## Films with (11-20) faces: calculated band gap and electron affinity

This table contains 10 films with (11-20) faces. Their band gap and electron affinity were computed in VASP 6.6.1 with PBEsol. Prior to these calculations, all structures were relaxed with PBE.

```
crystal          crystal structure             film  band gap (eV)  electron affinity (eV)
BN(11-20)                 wurtzite            8.9 Å           3.75                    2.92
SiGe5(11-20)                  P3m1  4.0 Å, H-capped           1.83                    3.12
Ge(11-20)                 P6_3/mmc  6.1 Å, H-capped           1.82                    3.13
CdS(11-20)                wurtzite            8.4 Å           1.78                    4.37
SiGeSn2(11-20)                P3m1  6.4 Å, H-capped           1.50                    3.49
CdHgTeS(11-20)                 R3m            8.9 Å           0.95                    4.51
GaInSbAs(11-20)               P3m1            8.7 Å           0.94                    4.00
Al2TeC(11-20)                  R3m            7.3 Å           0.79                    3.95
Al2CS(11-20)                   R3m            8.6 Å           0.58                    4.07
B2PN(11-20)                    R3m            8.7 Å           0.18                    4.68
```

Where the band gap is larger, the electron affinity is mostly smaller. An exception is found in CdS(11-20) and Al2TeC(11-20): the band gap of CdS(11-20) is larger (1.78 eV against 0.79 eV), yet its electron affinity is larger (4.37 eV against 3.95 eV). The band gap ranges from 0.18 eV for B2PN(11-20) to 3.75 eV for BN(11-20).